Calculations with HSE06 in Quantum ESPRESSO gave the electron affinity, minimum direct gap and ionisation energy of 8 films that contain potassium, which are listed in the table. Structure relaxation had been done earlier with PBEsol.

| crystal | crystal structure | film | electron affinity (eV) | minimum direct gap (eV) | ionisation energy (eV) |
|---|---|---|---|---|---|
| CsKH2(001) | – | 11 Å, Cs at the surface | 0.59 | 3.2 | 2.55 |
| KHS(110) | Pmc2_1 | 4.1 Å | 1.11 | 3.9 | 4.96 |
| RbKH2(001) | – | 11 Å, Rb at the surface | 0.63 | 4.1 | 3.83 |
| KNaH2(001) | – | 11 Å, Na at the surface | 1.21 | 4.4 | 5.03 |
| KH(001) | – | 11 Å, K at the surface | 0.65 | 4.4 | 4.51 |
| K2SCl2O5(010) | – | 11 Å, S at the surface | 2.35 | 4.7 | 7.06 |
| KIO3(100) | P2_1/m | 8.3 Å | 2.50 | 4.8 | 7.16 |
| KClO3(010) | – | 11 Å, O at the surface | 0.95 | 6.9 | 7.84 |

The minimum direct gap was largest for KClO3(010), with 6.9 eV, and smallest for CsKH2(001), with 3.2 eV. Crystals with a higher ionisation energy mostly had a larger minimum direct gap as well.

KHS(110) (ionisation energy 4.96 eV, minimum direct gap 3.9 eV) and RbKH2(001) (ionisation energy 3.83 eV, minimum direct gap 4.1 eV) did not fit: the crystal with the higher ionisation energy had the smaller minimum direct gap. Averaged over the 3 crystals that contain oxygen, the minimum direct gap was 5.5 eV, against 4.0 eV for the rest.